This section collects density and volume per atom for 17 crystals of space group C2. The values are results of PET-OMAD-S calculations carried out with UPET. The mean atomic mass requires no calculation of the crystal. It is obtained from the formula alone.

```
crystal	density (g/cm³)	volume per atom (Å³)	mean atomic mass (u)
Si3Ge3N8	4.7	10.431	30
ScInSi2O7	4.2	11.783	30
TiTaSi3Ge	7.4	14.480	64
Ta2SiGe3	10.9	15.440	101
Al2Ga4As3P2N	4.5	19.389	53
In2B2SbAs2P	5.7	20.057	69
ZnCu4HgSi2Se8	5.9	21.425	76
Si6Ge7Sn	4.3	22.081	57
ZrSiO4	2.2	23.275	31
Al6Sb2AsP3	3.4	23.458	48
Ge4Sn5PbC2	6.4	24.271	93
SnSeS	5.2	24.447	77
Cd3Te2Se	6.5	28.513	112
Zn2SnPbSb2As2	6.2	28.525	106
Si2Ge3Sn6Pb	5.6	29.325	99
Ga3In5Te8	6.4	29.410	113
Li2In2Te3S	4.6	29.509	82
```

There is a general tendency for the volume per atom to be larger in crystals whose mean atomic mass is higher. Against this trend, Ta2SiGe3 has a higher mean atomic mass than Al6Sb2AsP3 (101 u versus 48 u), and still the volume per atom of Ta2SiGe3 is smaller: 15.440 Å³ against 23.458 Å³. The volume per atom ranges from 10.431 Å³ for Si3Ge3N8 to 29.509 Å³ for Li2In2Te3S.